### Sulfur-doped crystals: change in volume per atom, substitution energy and distance to the site's neighbours

Using SevenNet-0+D3(BJ) in SevenNet, we obtained the change in volume per atom, substitution energy and distance to the site's neighbours of 18 sulfur-doped crystals. The table shows them.

```
crystal      crystal structure                     defect  change in volume (%)  substitution energy (eV)  mean distance to neighbours (Å)
ZnGeN2                     R3m  S-doped, cell of 28 atoms                   5.1                      0.41                           2.3196
PbO2                      Pbcn  S-doped, cell of 24 atoms                   5.0                      2.00                           2.5330
Si3N4                   P6_3/m  S-doped, cell of 28 atoms                   4.5                      3.29                           2.1102
Si3Ge3N8                    Pm  S-doped, cell of 28 atoms                   4.0                      2.67                           2.1469
Cu2GeO4               I4_1/amd  S-doped, cell of 28 atoms                   3.8                      1.89                           2.1728
Y2ScInN4                  P4mm  S-doped, cell of 32 atoms                   3.4                      0.52                           2.5351
Si5GeN8                     Pm  S-doped, cell of 42 atoms                   2.9                      2.96                           2.1137
YSc5In2N8                  R3m  S-doped, cell of 48 atoms                   2.3                      0.58                           2.5060
ScAlN2                    C2/m  S-doped, cell of 48 atoms                   2.1                      1.27                           2.3603
Sn3N4                     P31c  S-doped, cell of 28 atoms                   1.5                     -0.94                           2.5200
In3AgP2Te2               P-4m2  S-doped, cell of 32 atoms                   0.3                     -0.80                           2.6261
As2Te3                    R-3m  S-doped, cell of 35 atoms                  -0.3                      0.37                           3.0555
Sb4Te5Se                   R3m  S-doped, cell of 40 atoms                  -0.3                      0.06                           2.7316
MnBi2Te2Se2                 Cm  S-doped, cell of 28 atoms                  -0.4                      0.03                           2.7703
Sb2TeSe2                   R3m  S-doped, cell of 35 atoms                  -0.5                     -0.06                           2.9220
SbSeI                   P2_1/c  S-doped, cell of 36 atoms                  -1.0                      0.88                           2.5475
BiTe                     P-3m1  S-doped, cell of 36 atoms                  -1.1                     -0.26                           2.7873
Bi2TeSe                   P3m1  S-doped, cell of 36 atoms                  -1.4                     -0.31                           3.0421
```

The distance to the site's neighbours ranges from 2.1102 Å for S-doped Si3N4 to 3.0555 Å for S-doped As2Te3. A trend links the two properties. When the change in volume per atom is larger, the distance to the site's neighbours is usually smaller. S-doped PbO2 and S-doped Si5GeN8 go against this trend. The change in volume per atom of S-doped PbO2 is larger (5.0 % against 2.9 %). Yet its distance to the site's neighbours is larger: 2.5330 Å against 2.1137 Å. S-doped As2Te3 and S-doped SbSeI form another counterexample. The change in volume per atom of S-doped As2Te3 is larger (-0.3 % against -1.0 %), while its distance to the site's neighbours is larger (3.0555 Å against 2.5475 Å). On average, the distance to the site's neighbours is 2.1236 Å for the 3 crystals that contain silicon. For the rest, it is 2.6286 Å. All defects are neutral. Their energies refer to atoms exchanged with the pure elements.